Computed density and mean nearest-neighbour distance of crystals that contain oxygen

Here 9 crystals that contain oxygen appear with their density and mean nearest-neighbour distance, each computed with PET-OMat-S using UPET.

```
crystal      structure  density (g/cm³)  mean nearest-neighbour distance (Å)
ZrTiO4          I4_1/a            5.108                                 1.91
SrCaTiSnO6         I-4            5.137                                 2.10
LaAgO2            R-3m            5.878                                 2.15
Li2Mn3CoO8        R-3m            4.342                                 1.95
MnSe2O6         P2_1/c            3.874                                 1.77
TeO2        P2_12_12_1            5.192                                 1.90
AlGaIn2O6           R3            6.354                                 1.97
Ba2FePbO6        Fm-3m            7.158                                 2.21
LiFeAsO4           I-4            3.451                                 1.82
```

Crystals with a higher density mostly have a larger mean nearest-neighbour distance as well. TeO2 breaks the pattern relative to Li2Mn3CoO8. Its density is higher (5.192 g/cm³ against 4.342 g/cm³), and still its mean nearest-neighbour distance is smaller (1.90 Å against 1.95 Å).